Table of surface energy and band gap for films that contain gallium

The following 9 films that contain gallium were calculated with PBE. The program was GPAW. The table shows their surface energy and band gap.

| crystal | crystal structure | film | surface energy (J/m²) | band gap (eV) |
|---|---|---|---|---|
| Ga3CoCu(11-20) | P3m1 | 4.1 Å | 1.095 | 0.0 |
| SrZrGaSb(010) | Amm2 | 8.4 Å | 1.023 | 0.0 |
| LuGa3(111) | Cu3Au type | 7.3 Å | 0.955 | 0.0 |
| AlGaAu(110) | half-Heusler | 10.8 Å | 0.905 | 0.0 |
| Al3Ga(010) | C2/m | 11.7 Å | 0.798 | 0.0 |
| GaP(11-20) | wurtzite | 5.8 Å | 0.730 | 1.2 |
| GaAs(11-20) | wurtzite | 8.1 Å | 0.475 | 1.4 |
| AlGa4Sb5(100) | Imm2 | 4.4 Å | 0.388 | 1.0 |
| Ga2BiSb(110) | I-42d | 4.5 Å | 0.308 | 0.8 |

Of all entries, Ga3CoCu(11-20) has the highest surface energy (1.095 J/m²). At the other end stands Ga2BiSb(110), with 0.308 J/m². An inverse trend is visible. Crystals with a higher surface energy mostly show a smaller band gap. Not every pair follows this. GaP(11-20) has a surface energy of 0.730 J/m², and Ga2BiSb(110) one of 0.308 J/m². The band gap of GaP(11-20) is larger, however, at 1.2 eV compared with 0.8 eV. The 3 crystals that contain antimony have a mean surface energy of 0.573 J/m². For the others, the mean is 0.826 J/m².